Calculated minimum direct gap and formation energy for crystals of space group I-4m2 that contain oxygen

The table lists 14 crystals of space group I-4m2 that contain oxygen together with their minimum direct gap and formation energy, as calculated with PBEsol in VASP.

```
crystal     minimum direct gap (eV)  formation energy (eV/atom)
TaAlSi2O8                       4.3                     -2.8443
TaSbO4                          1.9                     -2.1638
LiLaSb2O7                       0.3                     -2.0052
NbSi2BiO8                       1.0                     -2.4143
Mg2Cd3O5                        0.4                     -1.6673
LaV2InO8                        2.4                     -2.5371
TaSi2BiO8                       1.6                     -2.4678
InSi2SbO8                       1.2                     -2.0669
Li2YInO4                        3.0                     -2.3950
LiLaTa2O7                       2.4                     -3.0146
TiSiO4                          2.4                     -2.9230
LuNbSiGeO8                      3.1                     -2.7152
LaNb2InO7                       1.0                     -2.7068
ZrHf2SiO8                       4.1                     -3.2696
```

On the whole, the minimum direct gap goes down as the formation energy goes up, although some crystals may not fit the trend. A case that breaks the pattern is Li2YInO4 next to LaNb2InO7. Its formation energy is higher, -2.3950 eV/atom compared with -2.7068 eV/atom, and still its minimum direct gap is larger, 3.0 eV compared with 1.0 eV. A further exception is LuNbSiGeO8 compared with LiLaTa2O7. Although the formation energy of LuNbSiGeO8 is higher (-2.7152 eV/atom versus -3.0146 eV/atom), its minimum direct gap is larger (3.1 eV versus 2.4 eV).